## Data on effective electron mass and band gap for crystals that contain oxygen

The table lists the effective electron mass and band gap of 8 crystals that contain oxygen, calculated with PW91 in VASP. The structures used here were obtained from an earlier relaxation with PBE. Unlike the other columns, the mean atomic mass comes directly from the formula, not from the calculations.

```
crystal          mean atomic mass (u)  electron mass (mₑ)  band gap (eV)
Zn4SiGeO8 (I-4)                    35                0.29          2.240
SnSiO4 (Cmmm)                      35                0.26          1.854
Cd2P2O7 (C2/m)                     36                0.40          2.906
Li2NbBiO6 (R32)                    41                0.58          1.282
HfSiO4 (P2_1/c)                    45                1.43          3.058
PbSO4 (Pmn2_1)                     51                0.80          4.046
BaSrHfTiO6 (Cm)                    55                0.67          2.421
HfSnO4 (P2_1/c)                    60                0.37          2.418
```

The largest effective electron mass belongs to HfSiO4 (1.43 mₑ), the smallest to SnSiO4 (0.26 mₑ). Crystals with a larger band gap tend to have a larger effective electron mass as well. Zn4SiGeO8 departs from this trend: its band gap of 2.240 eV exceeds the 1.282 eV of Li2NbBiO6, yet its effective electron mass of 0.29 mₑ is smaller than the 0.58 mₑ of Li2NbBiO6. Crystals that contain hafnium, 3 in number, average 0.82 mₑ in effective electron mass, while the rest average 0.47 mₑ.